Each of the 12 oxygen interstitials in crystals that contain nitrogen below was calculated with PBE in VASP, and the table gives the resulting gap between filled and empty levels and maximum shift of a host atom.

```
crystal     crystal structure                            defect  gap between filled and empty levels (eV)  max. shift of a host atom (Å)
InN                  wurtzite  O interstitial, cell of 37 atoms                                     0.000                           0.55
GaN                 rock salt  O interstitial, cell of 33 atoms                                     0.656                           0.70
Al2GaIn3N6                 Cm  O interstitial, cell of 37 atoms                                     0.814                           0.69
SiGe5N8                 F-43m  O interstitial, cell of 29 atoms                                     1.004                           0.46
Sc2InN3                I4/mmm  O interstitial, cell of 31 atoms                                     1.101                           0.65
Al2Ga3InN6               P3m1  O interstitial, cell of 37 atoms                                     1.157                           0.64
ScAlN2                   R-3m  O interstitial, cell of 29 atoms                                     1.206                           0.48
Sc3In2N5                 C2/m  O interstitial, cell of 31 atoms                                     1.548                           0.57
Al2GaInN4                  Pm  O interstitial, cell of 33 atoms                                     1.687                           0.64
Al3InN4                 P-43m  O interstitial, cell of 33 atoms                                     1.824                           0.67
YAl2GaN4                 P3m1  O interstitial, cell of 33 atoms                                     2.042                           0.46
GaAl3N4                  R-3m  O interstitial, cell of 33 atoms                                     2.943                           0.70
```

The gaps between filled and empty levels do not follow the maximum shifts of a host atom in any clear way in these data.